Elastic constant C13 and elastic constant C33 of crystals of space group P3m1 that contain nickel

In this section we compare 10 crystals of space group P3m1 that contain nickel. With EAM in LAMMPS 22 Jul 2025, we calculate their elastic constant C13 and elastic constant C33, which the table lists. The mean atomic mass does not come from the calculations. It follows directly from the chemical formula.

```
crystal,mean atomic mass (u),C13 (GPa),C33 (GPa)
Fe3Ni2Pt,80.00,111.3,350
FeCo4Ni,58.38,99.3,318
Co2Ni3Pd,66.73,106.7,299
CoNiCu,60.39,82.7,291
Co5Ni4Ag,63.73,93.9,267
CoNiCu2,61.18,71.8,263
CoNiPd2,82.62,110.6,253
NiCu3Pt,88.88,67.7,184
NiCuMo,72.73,54.8,169
Al7Co2Ni2Cu4,45.22,70.7,130
```

As a rule, the table shows a higher elastic constant C13 for crystals whose elastic constant C33 is higher. Compared with CoNiPd2, CoNiCu goes against the trend. It has a higher elastic constant C33, 291 GPa instead of 253 GPa, and still its elastic constant C13 of 82.7 GPa is lower than the 110.6 GPa of CoNiPd2. The elastic constant C33 ranges from 130 GPa for Al7Co2Ni2Cu4 up to 350 GPa for Fe3Ni2Pt. If we split the table, the 5 crystals that contain copper reach a mean elastic constant C33 of 207 GPa, and the rest reach 297 GPa.